### Data brief on crystals of space group R-3m: maximum atomic spin moment, Fermi velocity and density of states near the Fermi level

For 9 crystals of space group R-3m, I give the maximum atomic spin moment, Fermi velocity and density of states near the Fermi level below. These are calculated values, obtained with r2SCAN as implemented in VASP 6.6.1. The crystal structures were relaxed beforehand with PBE.

| crystal | max. spin moment of an atom (μB) | mean Fermi velocity (×10⁵ m/s) | DOS within 0.2 eV of the Fermi level (states/eV per atom) |
|---|---|---|---|
| Co3Cu | 1.884 | 4.0 | 0.7 |
| GdY | 7.233 | 3.3 | 1.1 |
| CoCu3 | 1.929 | 5.7 | 0.5 |
| CoCu | 1.892 | 5.3 | 0.5 |
| CoIr | 2.096 | 4.0 | 1.2 |
| Al3Co | 1.039 | 6.3 | 0.4 |
| VCoN2 | 1.374 | 2.2 | 0.3 |
| PrY | 2.183 | 1.3 | 3.1 |
| FeRu | 2.856 | 3.7 | 1.2 |

The maximum atomic spin moment and the density of states near the Fermi level tend to rise together in this table. Compare GdY with PrY: GdY has the larger maximum atomic spin moment (7.233 μB versus 2.183 μB), but a density of states near the Fermi level (1.1 states/eV per atom) that is lower than that of PrY (3.1 states/eV per atom).